Results for crystals that contain selenium: band gap and mean nearest-neighbour distance

Calculations with B1WC in VASP 6.6.1 give the band gap and mean nearest-neighbour distance of 9 crystals that contain selenium. The table collects the results.

| crystal | band gap (eV) | mean nearest-neighbour distance (Å) |
|---|---|---|
| Mg3ZnTeSe2S (Amm2) | 1.803 | 2.5112 |
| ScCuSe2 (I-42d) | 2.126 | 2.4547 |
| InCuSe2 (I-42d) | 0.731 | 2.4546 |
| NaAlSe2 (I-42d) | 3.625 | 2.5074 |
| MgAg2GeSe4 (I-4) | 1.520 | 2.4516 |
| Sn4TeSeS6 (R3m) | 1.058 | 2.5985 |
| NaAl2AgSe4 (I-4) | 2.769 | 2.4660 |
| AlAgSe2 (I-42d) | 2.219 | 2.4457 |
| Sn2SeS3 (R-3m) | 1.629 | 2.5794 |

No clear connection between the mean nearest-neighbour distance and the band gap can be seen here. The crystals ScCuSe2 and InCuSe2 have almost equal mean nearest-neighbour distance (2.4547 Å and 2.4546 Å). Yet their band gap is clearly different (2.126 eV and 0.731 eV).